Below are 9 films with (11-20) faces. Their ionisation energy and minimum direct gap come from calculations with rSCAN in VASP 6.6.1. Before these calculations, the structures had been relaxed with a different method, PBEsol.

\begin{tabular}{lrrrr}
\hline
crystal & crystal structure & film & ionisation energy (eV) & minimum direct gap (eV) \\
\hline
Al2O3(11-20) & R-3 & 9.6 Å & 7.72 & 4.25 \\
ZnHgSeS(11-20) & P3m1 & 6.1 Å & 6.13 & 1.87 \\
Al2AsP(11-20) & R3m & 11.8 Å & 5.83 & 1.78 \\
B2SbAs(11-20) & R3m & 3.5 Å & 5.37 & 1.66 \\
NaLi5P2(11-20) & P3m1 & 10.8 Å & 3.60 & 1.50 \\
AlGaSbAs(11-20) & P3m1 & 8.4 Å & 5.33 & 1.50 \\
GaAlSb2(11-20) & R3m & 13.0 Å & 4.91 & 1.10 \\
Sn2PbTe2Se(11-20) & P3m1 & 8.8 Å & 4.71 & 0.91 \\
Sc3C2F(11-20) & P-3m1 & 5.0 Å & 3.58 & 0.47 \\
\hline
\end{tabular}

There is a trend in the table. Crystals with a larger minimum direct gap tend to have a higher ionisation energy. An exception is NaLi5P2(11-20). Its minimum direct gap is larger than that of GaAlSb2(11-20), at 1.50 eV against 1.10 eV. Its ionisation energy is lower, though, at 3.60 eV against 4.91 eV. The largest minimum direct gap belongs to Al2O3(11-20), with 4.25 eV. The smallest minimum direct gap belongs to Sc3C2F(11-20), with 0.47 eV.